**Density, transverse speed of sound and shear modulus of crystals of space group P-6m2**

Each row is one of 12 crystals of space group P-6m2. The density, transverse speed of sound and shear modulus come from calculations with PBE. The program was VASP.

| crystal | density (g/cm³) | transverse speed of sound (km/s) | shear modulus (GPa) |
|---|---|---|---|
| Ti2NCl | 4.8 | 4.715 | 106.9 |
| RhRu3 | 12.2 | 3.701 | 166.9 |
| AlGaIn2O6 | 6.0 | 3.635 | 79.6 |
| ScGaIn2O6 | 5.8 | 3.324 | 63.9 |
| TiWSi2 | 8.0 | 3.203 | 81.6 |
| LiInO2 | 5.0 | 3.021 | 45.7 |
| LaSb2As3 | 6.3 | 2.177 | 29.6 |
| Y2Te2O | 5.3 | 1.985 | 21.1 |
| Y2Te2S | 4.5 | 1.885 | 16.1 |
| Y2Te2Se | 4.7 | 1.692 | 13.5 |
| Cs3Br2Cl | 3.4 | 1.201 | 4.9 |
| MgCd3 | 6.7 | 1.166 | 9.1 |

- Crystals with a higher shear modulus tend to have a higher transverse speed of sound as well. The rule is not strict.
- RhRu3 and Ti2NCl break the pattern. With 166.9 GPa against 106.9 GPa, RhRu3 has the higher shear modulus. Its transverse speed of sound of 3.701 km/s is lower than the 4.715 km/s of Ti2NCl.
- The series Y2Te2O 1.985 km/s, Y2Te2S 1.885 km/s, Y2Te2Se 1.692 km/s changes one element at a time, down a single group. The transverse speed of sound drops steadily along it.
- Of all the crystals here, Ti2NCl has the highest transverse speed of sound: 4.715 km/s. At the other end sits MgCd3, with 1.166 km/s.